Density of states near the Fermi level and work function of films with (100) faces that contain nickel: calculated values

This table contains 19 films with (100) faces that contain nickel. Their density of states near the Fermi level and work function were computed in the unnamed plane-wave code with r2SCAN. The crystal structures had been relaxed with PBE before these calculations were made.

```json
[
  {"crystal": "Co2NiSi6(100)", "crystal structure": "I4/mmm", "film": "7.6 Å", "DOS within 0.2 eV of the Fermi level (states/eV per atom)": 0.515, "work function (eV)": 5.09},
  {"crystal": "CoNi2Si6(100)", "crystal structure": "I4/mmm", "film": "5.7 Å", "DOS within 0.2 eV of the Fermi level (states/eV per atom)": 0.516, "work function (eV)": 5.04},
  {"crystal": "NiPdGe2(100)", "crystal structure": "Pmn2_1", "film": "3.6 Å", "DOS within 0.2 eV of the Fermi level (states/eV per atom)": 0.525, "work function (eV)": 5.01},
  {"crystal": "Ni3Pt(100)", "crystal structure": "C2/m", "film": "12.7 Å", "DOS within 0.2 eV of the Fermi level (states/eV per atom)": 0.993, "work function (eV)": 4.96},
  {"crystal": "Ni2PdPt(100)", "crystal structure": "–", "film": "9 Å, Pd at the surface", "DOS within 0.2 eV of the Fermi level (states/eV per atom)": 0.924, "work function (eV)": 4.89},
  {"crystal": "FeNi(100)", "crystal structure": "C2/m", "film": "16.5 Å", "DOS within 0.2 eV of the Fermi level (states/eV per atom)": 0.839, "work function (eV)": 4.87},
  {"crystal": "Ni3IrSi2Ge2(100)", "crystal structure": "I4mm", "film": "9.3 Å", "DOS within 0.2 eV of the Fermi level (states/eV per atom)": 0.388, "work function (eV)": 4.86},
  {"crystal": "TaNi3(100)", "crystal structure": "Pmmn", "film": "6.4 Å", "DOS within 0.2 eV of the Fermi level (states/eV per atom)": 0.440, "work function (eV)": 4.83},
  {"crystal": "CoNiSiGe(100)", "crystal structure": "P2_1", "film": "13.7 Å", "DOS within 0.2 eV of the Fermi level (states/eV per atom)": 0.432, "work function (eV)": 4.81},
  {"crystal": "Ni2CuPt(100)", "crystal structure": "–", "film": "9 Å, Cu at the surface", "DOS within 0.2 eV of the Fermi level (states/eV per atom)": 0.772, "work function (eV)": 4.77},
  {"crystal": "NiPtSi2(100)", "crystal structure": "Pmn2_1", "film": "5.3 Å", "DOS within 0.2 eV of the Fermi level (states/eV per atom)": 0.430, "work function (eV)": 4.76},
  {"crystal": "NiGe(100)", "crystal structure": "Pnma", "film": "13.5 Å", "DOS within 0.2 eV of the Fermi level (states/eV per atom)": 0.457, "work function (eV)": 4.72},
  {"crystal": "NiPdSiGe(100)", "crystal structure": "Pmn2_1", "film": "5.0 Å", "DOS within 0.2 eV of the Fermi level (states/eV per atom)": 0.365, "work function (eV)": 4.53},
  {"crystal": "NiPb3P4(100)", "crystal structure": "I-42m", "film": "5.9 Å", "DOS within 0.2 eV of the Fermi level (states/eV per atom)": 0.646, "work function (eV)": 4.32},
  {"crystal": "TiAl2Ni(100)", "crystal structure": "I4/mmm", "film": "4.3 Å", "DOS within 0.2 eV of the Fermi level (states/eV per atom)": 1.038, "work function (eV)": 4.27},
  {"crystal": "Fe2CoNi(100)", "crystal structure": "Imm2", "film": "4.9 Å", "DOS within 0.2 eV of the Fermi level (states/eV per atom)": 0.743, "work function (eV)": 4.24},
  {"crystal": "LaGa2Ni(100)", "crystal structure": "Cmmm", "film": "10.7 Å", "DOS within 0.2 eV of the Fermi level (states/eV per atom)": 0.842, "work function (eV)": 3.85},
  {"crystal": "La2AlGa3Ni2(100)", "crystal structure": "Cmmm", "film": "8.5 Å", "DOS within 0.2 eV of the Fermi level (states/eV per atom)": 0.944, "work function (eV)": 3.82},
  {"crystal": "LaZnNiSi(100)", "crystal structure": "Cmmm", "film": "6.2 Å", "DOS within 0.2 eV of the Fermi level (states/eV per atom)": 0.603, "work function (eV)": 3.75}
]
```

- The lowest density of states near the Fermi level was calculated for NiPdSiGe(100) and the highest for TiAl2Ni(100), with values of 0.365 states/eV per atom and 1.038 states/eV per atom respectively.
- The values show no evident connection between the density of states near the Fermi level and the work function.
- A mean density of states near the Fermi level of 0.464 states/eV per atom is found for the 7 crystals that contain silicon, compared with 0.764 states/eV per atom for the rest.
- The density of states near the Fermi level is nearly the same for FeNi(100) (0.839 states/eV per atom) and LaGa2Ni(100) (0.842 states/eV per atom), but the work function differs clearly: 4.87 eV against 3.85 eV.